This table summarises the band gap, volume per atom and maximum zone-centre phonon frequency without LO shift of 7 crystals of space group I2_12_12_1. The values are not measured but were calculated with PBEsol in the unnamed code.

| crystal | band gap (eV) | volume per atom (Å³) | max. phonon at Γ, no LO shift (cm⁻¹) |
|---|---|---|---|
| MgSiAsP | 1.09 | 21.942 | 464.33 |
| AlAgSeS | 1.47 | 22.259 | 419.73 |
| AlAuSeS | 0.61 | 21.990 | 410.52 |
| LiInSeS | 1.87 | 24.000 | 364.79 |
| MgSnAsP | 0.86 | 26.108 | 337.05 |
| Zn2HgS3 | 0.28 | 18.904 | 335.22 |
| Zn2HgSe3 | 0.00 | 21.795 | 221.52 |

The volume per atom is largest for MgSnAsP, at 26.108 Å³, and smallest for Zn2HgS3, at 18.904 Å³. In general, the volume per atom increases with the band gap, although the correspondence is not strict. AlAgSeS departs from this trend. Its band gap is larger than that of MgSnAsP (1.47 eV against 0.86 eV), yet its volume per atom is smaller (22.259 Å³ against 26.108 Å³). Whether all of these crystals can actually be made is not something calculations of this kind reveal, and several exist only on paper.